**Work function, density of states near the Fermi level and surface energy in a set of films with (10-10) faces that contain nitrogen**

The table lists the work function, density of states near the Fermi level and surface energy of 10 films with (10-10) faces that contain nitrogen. All values were calculated with r2SCAN in GPAW.

| crystal | crystal structure | film | work function (eV) | DOS within 0.2 eV of the Fermi level (states/eV per atom) | surface energy (J/m²) |
|---|---|---|---|---|---|
| ZrVN2(10-10) | R-3m | 5.4 Å | 3.768 | 0.401 | 2.1 |
| HfTi2CN2(10-10) | P-3m1 | 10.7 Å | 4.086 | 0.322 | 3.0 |
| HfTiN2(10-10) | P-3m1 | 8.9 Å | 3.857 | 0.343 | 2.6 |
| NbN(10-10) | NiAs type | 12.8 Å | 3.649 | 0.344 | 2.5 |
| Ta5NbN6(10-10) | P-62m | 4.5 Å | 4.701 | 0.962 | 3.5 |
| ZrTi2N3(10-10) | P-3m1 | 10.6 Å | 4.013 | 0.451 | 2.6 |
| VMoN2(10-10) | P-3m1 | 4.8 Å | 4.543 | 0.502 | 2.2 |
| ZrV2N3(10-10) | P-3m1 | 10.5 Å | 4.351 | 0.474 | 1.8 |
| TiMoN2(10-10) | P-3m1 | 9.8 Å | 4.195 | 0.416 | 2.0 |
| HfN(10-10) | NiAs type | 10.8 Å | 3.940 | 0.357 | 2.2 |

In most cases, the crystal with the larger work function also has the higher density of states near the Fermi level. HfTi2CN2(10-10) and ZrVN2(10-10) go against this tendency. The work function of HfTi2CN2(10-10) is larger, at 4.086 eV against 3.768 eV. Yet its density of states near the Fermi level is lower, at 0.322 states/eV per atom against 0.401 states/eV per atom. The largest work function belongs to Ta5NbN6(10-10). The smallest work function belongs to NbN(10-10).